Calculated distance to the site's neighbours, change in volume per atom and density of states near the Fermi level for 12 point defects in crystals that contain carbon are given in the table. The calculations used PBE as implemented in CP2K.

| crystal | crystal structure | defect | mean distance to neighbours (Å) | change in volume (%) | DOS within 0.4 eV of the Fermi level (states/eV per atom) |
|---|---|---|---|---|---|
| Zr2SnC | P6_3/mmc | 12.5% Ge | 3.231 | -1.0 | 0.357 |
| Ge7C | P3m1 | 14.3% Bi | 2.789 | 12.3 | 0.335 |
| Ti3NbAl2C2 | P3m1 | 25% Ge | 2.765 | 5.5 | 0.504 |
| Si3Ge5C2 | Cm | 20% Sb | 2.665 | 5.2 | 0.205 |
| Si3C | P-4m2 | 16.7% Sb | 2.517 | 8.6 | 0.229 |
| Ti4CN3 | Pmmm | 16.7% Cl | 2.426 | 8.4 | 0.451 |
| TaNbC | P2/m | 12.5% Cl, +1% biaxial strain in the (001) plane | 2.372 | 1.8 | 0.431 |
| Nb2C | CdI2 type | 11.1% N | 2.192 | -0.3 | 0.459 |
| Al3InC3 | P-6m2 | Tl-doped, cell of 28 atoms | 2.190 | 0.4 | 0.264 |
| Cr2Mo2CN3 | P3m1 | 25% W | 2.148 | 0.1 | 0.556 |
| Ge3C | P-4m2 | 8.33% Ga | 2.144 | -0.2 | 0.128 |
| Si7Ge3C4 | Imm2 | 25% N | 2.099 | 2.2 | 0.215 |

In this set of crystals, the density of states near the Fermi level and the distance to the site's neighbours do not appear to be related in any clear way. At the upper end of the density of states near the Fermi level values is Cr2Mo2CN3 with 25% W with 0.556 states/eV per atom. At the lower end is Ge3C with 8.33% Ga with 0.128 states/eV per atom.